## Calculated density and band gap of crystals with the zinc-blende structure

The table lists the density and band gap of 7 crystals with the zinc-blende structure, calculated with LDA in the unnamed code.

```
crystal,density (g/cm³),band gap (eV)
MgS,2.14,3.4
BeSe,4.45,2.4
BeTe,5.30,1.8
BaS,3.48,2.5
HgTe,8.18,0.0
BeS,2.47,2.8
TiSi,2.79,0.0
```

- As a rule, the band gap is smaller where the density is higher.
- BeSe is an exception: its density is higher than that of TiSi (4.45 g/cm³ against 2.79 g/cm³), yet its band gap is larger (2.4 eV against 0.0 eV).
- Averaged over the 3 crystals that contain sulfur, the band gap is 2.9 eV. Over the others it is 1.1 eV.
- Down the group, the band gap decreases step by step: BeS 2.8 eV, BeSe 2.4 eV, BeTe 1.8 eV.

Measured band gaps are usually larger than those calculated with LDA.